## Table of mean nearest-neighbour distance and net spin moment per atom: films with (11-20) faces that contain copper

Below are mean nearest-neighbour distance and net spin moment per atom for 15 films with (11-20) faces that contain copper. The values come from PBEsol calculations run in VASP 6.6.1.

| crystal | crystal structure | film | mean nearest-neighbour distance (Å) | net moment per atom (μB) |
|---|---|---|---|---|
| NiCu3(11-20) | R-3m | 3.7 Å | 2.3981 | 0.11 |
| CoCuSn2(11-20) | P-3m1 | 4.0 Å | 2.4918 | 0.15 |
| NiCu(11-20) | R-3m | 4.9 Å | 2.3930 | 0.18 |
| Ni3Cu2Ag(11-20) | – | 7 Å, Ag at the surface | 2.4128 | 0.19 |
| Al2CoCu3(11-20) | R-3m | 3.9 Å | 2.4029 | 0.21 |
| Ni3Cu2Pt(11-20) | – | 7 Å, Pt at the surface | 2.4385 | 0.33 |
| Ni3Cu2Ru(11-20) | – | 7 Å, Ru at the surface | 2.4416 | 0.62 |
| CoCuPt(11-20) | P3m1 | 5.3 Å | 2.4039 | 0.71 |
| CrCuS2(11-20) | R3m | 5.2 Å | 2.2318 | 0.75 |
| CrCuSe2(11-20) | R3m | 3.7 Å | 2.3501 | 0.75 |
| CoNiCu(11-20) | P3m1 | 4.9 Å | 2.3643 | 0.81 |
| Co3CuAg2(11-20) | – | 8 Å, Cu at the surface | 2.3667 | 0.83 |
| CoCu(11-20) | R-3m | 6.1 Å | 2.3678 | 0.84 |
| Co3CuPd2(11-20) | – | 8 Å, Cu at the surface | 2.3766 | 0.98 |
| Co2Cu(11-20) | CdI2 type | 4.9 Å | 2.3490 | 1.14 |

The net spin moment per atom ranges from 0.11 μB for NiCu3(11-20) to 1.14 μB for Co2Cu(11-20). Crystals with a larger net spin moment per atom mostly have a smaller mean nearest-neighbour distance.

The tendency does not always hold. For Ni3Cu2Ru(11-20), the net spin moment per atom is larger than for NiCu3(11-20) (0.62 μB against 0.11 μB), and still its mean nearest-neighbour distance is larger (2.4416 Å against 2.3981 Å). Likewise, Co3CuPd2(11-20) does not follow the rule when set against CrCuS2(11-20). Its net spin moment per atom is larger (0.98 μB against 0.75 μB), but its mean nearest-neighbour distance is larger (2.3766 Å against 2.2318 Å). Mean net spin moment per atom: 0.37 μB for the 6 crystals that contain nickel, 0.71 μB for the others.